The table below lists the maximum shift of a host atom, defect formation energy and outward shift of the neighbours of 12 point defects in crystals that contain sulfur, and every value in it was calculated with MACE-MPA-0 in MACE.

<table>
<tr><th>crystal</th><th>crystal structure</th><th>defect</th><th>max. shift of a host atom (Å)</th><th>defect formation energy (eV)</th><th>mean outward shift of neighbours (Å)</th></tr>
<tr><td>PtSnS4</td><td>Imma</td><td>Sn-on-Pt antisite, cell of 24 atoms</td><td>0.20</td><td>-0.194</td><td>0.17</td></tr>
<tr><td>Ga2SeS</td><td>–</td><td>Ga vacancy (next to 1 Ga, 1 S and 2 Se), sheet, cell of 35 atoms</td><td>0.71</td><td>2.418</td><td>-0.44</td></tr>
<tr><td>HfTiS4</td><td>Pc</td><td>Hf vacancy, cell of 23 atoms</td><td>1.06</td><td>5.950</td><td>0.15</td></tr>
<tr><td>Cr4AlCuS8</td><td>F-43m</td><td>S vacancy (next to 3 Cr and 1 Cu), cell of 27 atoms</td><td>0.51</td><td>2.752</td><td>0.21</td></tr>
<tr><td>Co3Sn2S2</td><td>R-3m</td><td>S-on-Co antisite, cell of 28 atoms</td><td>0.55</td><td>2.740</td><td>0.47</td></tr>
<tr><td>Cu3SbS4</td><td>I-42m</td><td>Cu vacancy (site 1 of 2), cell of 31 atoms</td><td>0.06</td><td>0.677</td><td>-0.03</td></tr>
<tr><td>GeSeS</td><td>–</td><td>S vacancy, sheet, cell of 35 atoms</td><td>0.29</td><td>0.384</td><td>0.29</td></tr>
<tr><td>ZrSeS</td><td>–</td><td>Se vacancy (site 2 of 3), sheet, cell of 23 atoms</td><td>0.36</td><td>2.236</td><td>0.35</td></tr>
<tr><td>Sn3Se4S2</td><td>–</td><td>Sn vacancy (next to 1 S and 5 Se), sheet, cell of 26 atoms</td><td>2.35</td><td>2.374</td><td>-0.43</td></tr>
<tr><td>AlGaAg2S4</td><td>I-4</td><td>Ga vacancy, cell of 31 atoms</td><td>0.25</td><td>4.324</td><td>0.03</td></tr>
<tr><td>Zn4SeS3</td><td>P-43m</td><td>Se-on-S antisite, cell of 32 atoms</td><td>0.09</td><td>0.216</td><td>0.09</td></tr>
<tr><td>Zn5SeS4</td><td>R3m</td><td>Zn vacancy (site 5 of 5), cell of 29 atoms</td><td>0.09</td><td>3.634</td><td>0.01</td></tr>
</table>

The outward shift of the neighbours and the defect formation energy do not seem to follow each other in any clear way for the crystals listed. Of all the crystals listed, the S-on-Co antisite in Co3Sn2S2 has the largest outward shift of the neighbours (0.47 Å) and the Ga vacancy in Ga2SeS the smallest (-0.44 Å).